**The maximum atomic spin moments of crystals that contain iron from calculation**

For 7 crystals that contain iron, the table gives the maximum atomic spin moments as calculated with vdW-DF2 in SIESTA. The calculations use structures previously relaxed with PBEsol. The mean atomic mass is not computed but derived from the chemical formula.

```
crystal	structure	max. spin moment of an atom (μB)	mean atomic mass (u)
FePd3	P4/mmm	3.01	93.78
AlFe2Sn	Heusler	0.00	64.35
Fe3Co4Pd4Pt	Pmm2	2.93	85.34
FeNiB2	Amm2	1.19	34.04
Fe3Si	Fm-3m	2.51	48.91
AlFe	CsCl type	0.66	41.41
Fe3NiCuPt	Pm	2.68	80.81
```

The maximum atomic spin moment ranges from 0.00 μB for AlFe2Sn to 3.01 μB for FePd3. In general, the mean atomic mass is higher for crystals whose maximum atomic spin moment is larger. FeNiB2 runs against this tendency: its maximum atomic spin moment is larger than that of AlFe2Sn (1.19 μB vs. 0.00 μB), but its mean atomic mass is lower (34.04 u vs. 64.35 u).